Distance to the site's neighbours, maximum gap near the Fermi level and change in volume per atom across point defects in crystals that contain nitrogen

Below you'll find 11 point defects in crystals that contain nitrogen with their distance to the site's neighbours, maximum gap near the Fermi level and change in volume per atom. These are calculated values. The method was PBEsol, run in Quantum ESPRESSO.

<table>
<tr><th>crystal</th><th>crystal structure</th><th>defect</th><th>mean distance to neighbours (Å)</th><th>max. gap near the Fermi level (eV)</th><th>change in volume (%)</th></tr>
<tr><td>Si2Ge3SnN8</td><td>Imm2</td><td>Bi-doped, cell of 28 atoms</td><td>2.25</td><td>0.5</td><td>6.725</td></tr>
<tr><td>LiH2N</td><td>I-4</td><td>25% C</td><td>1.12</td><td>1.5</td><td>4.143</td></tr>
<tr><td>YSc3In3N7</td><td>R3m</td><td>14.3% O</td><td>2.53</td><td>0.3</td><td>3.095</td></tr>
<tr><td>AlGa2N3</td><td>P3m1</td><td>P-doped, cell of 48 atoms</td><td>2.18</td><td>1.6</td><td>2.997</td></tr>
<tr><td>Sc4AlInN6</td><td>Cm</td><td>12.5% Cd</td><td>2.33</td><td>1.3</td><td>1.379</td></tr>
<tr><td>GaAl3N4</td><td>Pm</td><td>Zn-doped, cell of 32 atoms</td><td>2.00</td><td>3.1</td><td>0.826</td></tr>
<tr><td>AlN</td><td>rock salt</td><td>Si-doped, cell of 54 atoms</td><td>2.01</td><td>3.9</td><td>0.613</td></tr>
<tr><td>YScInN3</td><td>C2/m</td><td>25% Cd</td><td>2.47</td><td>1.2</td><td>0.431</td></tr>
<tr><td>ScN</td><td>zinc blende</td><td>12.5% Mg</td><td>2.13</td><td>2.6</td><td>-0.428</td></tr>
<tr><td>Sc3In2N5</td><td>C2/m</td><td>Zn-doped, cell of 30 atoms</td><td>2.29</td><td>1.2</td><td>-1.229</td></tr>
<tr><td>ScInN2</td><td>P2/m</td><td>25% Si</td><td>2.16</td><td>1.0</td><td>-2.752</td></tr>
</table>

For change in volume per atom, Bi-doped Si2Ge3SnN8 is at the top with 6.725 %. ScInN2 with 25% Si is at the bottom with -2.752 %. There is no clear link between maximum gap near the Fermi level and change in volume per atom among these crystals. Averaged over the 6 crystals that contain scandium, the change in volume per atom is 0.083 %. For the rest it is 3.061 %.